Listed here are 7 crystals of space group P1 that contain oxygen with their lattice parameter b, lattice parameter a, formation energy and effective electron mass, as calculated with LDA in CP2K.

| crystal | b (Å) | a (Å) | formation energy (eV/atom) | electron mass (mₑ) |
|---|---|---|---|---|
| MgZn2CdO4 | 6.528 | 6.52 | -1.7254 | 0.17 |
| Na2ZnSnO4 | 7.089 | 6.19 | -1.8229 | 0.30 |
| SiGe3N4O2 | 5.360 | 4.99 | -1.1700 | 0.41 |
| ScInSiSnO7 | 5.435 | 5.02 | -2.5730 | 0.42 |
| ScInSiGeO7 | 5.387 | 4.76 | -2.6922 | 0.46 |
| ScTiInSiO7 | 5.394 | 4.91 | -3.0532 | 0.89 |
| ZrSi2GeN4O2 | 5.467 | 5.09 | -1.7075 | 1.41 |

I see a general tendency for the lattice parameter a to be larger in crystals whose lattice parameter b is larger. The tendency does not hold for Na2ZnSnO4 and MgZn2CdO4: with 7.089 Å the lattice parameter b of Na2ZnSnO4 is larger than the 6.528 Å of MgZn2CdO4, while the lattice parameter a of Na2ZnSnO4, 6.19 Å, is smaller than that of MgZn2CdO4, 6.52 Å. I find the largest lattice parameter a for MgZn2CdO4 and the smallest for ScInSiGeO7, at 6.52 Å and 4.76 Å respectively.